# Density, minimum direct gap, mean nearest-neighbour distance and effective electron mass for a set of crystals that contain silicon

This entry collects 10 crystals that contain silicon. For each one, the density, minimum direct gap, mean nearest-neighbour distance and effective electron mass were calculated with PBEsol, and the runs were done in VASP 6.6.1.

| crystal | structure | density (g/cm³) | minimum direct gap (eV) | mean nearest-neighbour distance (Å) | electron mass (mₑ) |
|---|---|---|---|---|---|
| Si2GePbO8 | C2 | 4.2 | 2.0 | 1.681 | 0.80 |
| ZrHf2SiO8 | Cmm2 | 7.4 | 2.6 | 1.918 | 0.75 |
| Si3GeO8 | P3 | 2.4 | 4.8 | 1.626 | 0.62 |
| Ca2SiO4 | I4/mmm | 3.9 | 5.0 | 1.937 | 0.61 |
| LuY3Si6N8O6 | Cm | 4.9 | 3.3 | 1.793 | 0.59 |
| Na2MgSiO4 | C222_1 | 2.6 | 3.7 | 1.846 | 0.44 |
| Cd4Si3GeN8 | P1 | 6.1 | 1.9 | 1.881 | 0.26 |
| SiGe2SnO8 | Imm2 | 6.0 | 1.7 | 1.849 | 0.25 |
| Cd3SiO5 | P4/nmm | 6.3 | 1.0 | 1.902 | 0.24 |
| Cu2HgSiS4 | Pmn2_1 | 5.3 | 0.5 | 2.227 | 0.15 |

At 7.4 g/cm³, ZrHf2SiO8 tops the table in density, while Si3GeO8 sits at the bottom with 2.4 g/cm³. Crystals with a larger minimum direct gap tend to have a lower density, though the trend has exceptions. Compare ZrHf2SiO8 with Cu2HgSiS4. The minimum direct gap is 2.6 eV for ZrHf2SiO8 and 0.5 eV for Cu2HgSiS4, so ZrHf2SiO8 has the larger minimum direct gap. Even so, its density is higher: 7.4 g/cm³ against 5.3 g/cm³.